Calculated change in volume per atom and distance to the site's neighbours of 8 tin-doped crystals are collected in the table. All values were obtained with PBEsol in GPAW 26.7.0.

| crystal | crystal structure | defect | change in volume (%) | mean distance to neighbours (Å) |
|---|---|---|---|---|
| FeAs2 | Pnnm | Sn-doped, cell of 24 atoms | 2.115 | 2.5366 |
| BAs | zinc blende | Sn-doped, cell of 32 atoms | 1.640 | 2.2130 |
| In6SbAs2P3 | P3m1 | Sn-doped, cell of 36 atoms | 1.140 | 2.7272 |
| Pb3SeS2 | P-3m1 | Sn-doped, cell of 36 atoms | -0.514 | 2.9353 |
| Ge3N4 | Fd-3m | Sn-doped, cell of 28 atoms | 2.520 | 2.1100 |
| Al4B2Sb3As3 | P3m1 | Sn-doped, cell of 36 atoms | -0.399 | 2.5704 |
| Si3Ge5 | P3m1 | Sn-doped, cell of 48 atoms | 1.216 | 2.5681 |
| AlTlAsP | Pmm2 | Sn-doped, cell of 32 atoms | 2.189 | 2.6853 |

Crystals with a larger change in volume per atom tend to have a smaller distance to the site's neighbours. Compared with Sn-doped BAs, Sn-doped AlTlAsP has a larger change in volume per atom (2.189 % against 1.640 %) but a larger distance to the site's neighbours (2.6853 Å against 2.2130 Å), contrary to the trend.